## Crystals of two elements: Fermi velocity and minimum optical phonon frequency

For 10 crystals of two elements, we calculated the Fermi velocity and minimum optical phonon frequency with optB88-vdW in VASP 6.6.1, and the results are collected in the table below.

| crystal | structure | mean Fermi velocity (×10⁵ m/s) | min. optical phonon at Γ (cm⁻¹) |
|---|---|---|---|
| NiW | Pmma | 3.835 | 53.13 |
| NiMo | Pmma | 3.176 | 65.36 |
| VPt | Pmma | 3.056 | 79.54 |
| TiIr3 | Cu3Au type | 4.643 | 122.18 |
| FeCu3 | Cu3Au type | 1.646 | 149.27 |
| CoGe2 | fluorite | 5.816 | 165.78 |
| RuSi2 | fluorite | 5.152 | 234.57 |
| TiAl3 | Cu3Au type | 5.064 | 244.83 |
| LaB2 | P6/mmm | 5.047 | 272.91 |
| NiSi2 | fluorite | 7.169 | 284.20 |

Across the table, minimum optical phonon frequency and Fermi velocity broadly rise together. For FeCu3 and NiW, the trend does not hold: the minimum optical phonon frequency is 149.27 cm⁻¹ for FeCu3 and 53.13 cm⁻¹ for NiW, whereas the Fermi velocity is 1.646 ×10⁵ m/s and 3.835 ×10⁵ m/s, respectively, so the Fermi velocity of FeCu3 is lower. In LaB2 and CoGe2 we find one more exception: LaB2 has the higher minimum optical phonon frequency (272.91 cm⁻¹ vs. 165.78 cm⁻¹), while its Fermi velocity is lower (5.047 ×10⁵ m/s vs. 5.816 ×10⁵ m/s). Among the crystals listed, the highest Fermi velocity is found for NiSi2, at 7.169 ×10⁵ m/s, while FeCu3 has the lowest, at 1.646 ×10⁵ m/s.